Calculated Debye temperature, Poisson's ratio, shear modulus and volume per atom of crystals that contain niobium

The Debye temperature, Poisson's ratio, shear modulus and volume per atom given here for 12 crystals that contain niobium are calculated values, obtained with PET-MAD-S 1.6 in UPET 0.3.1.

```
crystal      structure  elastic Debye temperature (K)  Poisson's ratio  shear modulus (GPa)  volume per atom (Å³)
NbMo2             Fmmm                         370.25            0.293                 77.0                 16.45
NbAlC              R3m                         555.11            0.269                 87.9                 12.67
NbSi3C4            R3m                         815.78            0.241                127.3                 11.26
TaNb5N6             Cm                         712.85            0.205                213.9                 10.91
Ta3Nb2C5          C2/m                         485.75            0.275                125.7                 11.18
TaNbC2          P4/mmm                         515.41            0.260                134.9                 11.20
TaNb3As2P2          Cm                         440.28            0.254                 96.6                 16.72
MgNbMo2           P2/m                         390.67            0.318                 68.9                 16.75
Nb3Cu             Cmmm                         297.43            0.363                 43.9                 16.57
TaNb3Sb2As2         Cm                         356.66            0.271                 76.4                 19.38
Zr2NbCN2          Imm2                         635.02            0.241                141.1                 11.98
NbV2C3            Immm                         728.12            0.257                144.4                  9.84
```

Values of shear modulus extend from 43.9 GPa, calculated for Nb3Cu, up to 213.9 GPa, calculated for TaNb5N6. As a rule, crystals whose shear modulus is higher also have a higher Debye temperature. An exception is formed by TaNb5N6 and NbSi3C4: TaNb5N6 has the higher shear modulus (213.9 GPa against 127.3 GPa), yet its Debye temperature is lower (712.85 K against 815.78 K). Ta3Nb2C5 and NbAlC constitute a further case that runs counter to the tendency. The shear modulus is higher for Ta3Nb2C5, at 125.7 GPa versus 87.9 GPa, whereas the Debye temperature is lower for Ta3Nb2C5 (485.75 K) than for NbAlC (555.11 K). Nearly equal shear modulus (127.3 GPa for NbSi3C4, 125.7 GPa for Ta3Nb2C5) does not imply similar Debye temperature here, as the values of 815.78 K and 485.75 K show.